Listed are 7 point defects in crystals that contain tantalum and their outward shift of the neighbours, density of states near the Fermi level, defect formation energy and maximum shift of a host atom. The calculations used PBE and were carried out in VASP.

```
crystal,crystal structure,defect,mean outward shift of neighbours (Å),DOS within 0.4 eV of the Fermi level (states/eV per atom),defect formation energy (eV),max. shift of a host atom (Å)
ZrTaB2,R-3m,"Ta vacancy, cell of 27 atoms",-0.110,0.400,7.26,0.1
Sr2TiTaO6,P4/mmm,"O vacancy (next to 1 Ta and 1 Ti), cell of 29 atoms",-0.044,0.286,6.22,0.2
TaNbN2,Cm,"Ta-on-Nb antisite (site 2 of 2), cell of 24 atoms",-0.011,0.084,0.05,0.0
Ta6CN2,P-31m,"C-on-N antisite, cell of 27 atoms",0.001,0.329,0.89,0.0
Ta8C5,R-3m,"C vacancy (site 3 of 3), cell of 25 atoms",0.003,0.519,0.12,0.1
TaC,I4/mmm,"Ta vacancy, −1.6% biaxial strain in the (001) plane, cell of 31 atoms",0.005,0.308,2.51,0.1
Ta2NbC3,Immm,"Ta vacancy, cell of 29 atoms",0.049,0.272,3.86,0.1
```

Where the defect formation energy is higher, the maximum shift of a host atom is mostly larger too. Not every crystal fits. The Ta vacancy in ZrTaB2 has the higher defect formation energy (7.26 eV, against 6.22 eV for the O vacancy in Sr2TiTaO6) but the smaller maximum shift of a host atom (0.1 Å, against 0.2 Å).

The defect formation energy ranges from 0.05 eV for the Ta-on-Nb antisite in TaNbN2 to 7.26 eV for the Ta vacancy in ZrTaB2. Of the crystals listed, 4 contain carbon. Their mean defect formation energy is 1.84 eV, while the remaining crystals average 4.51 eV.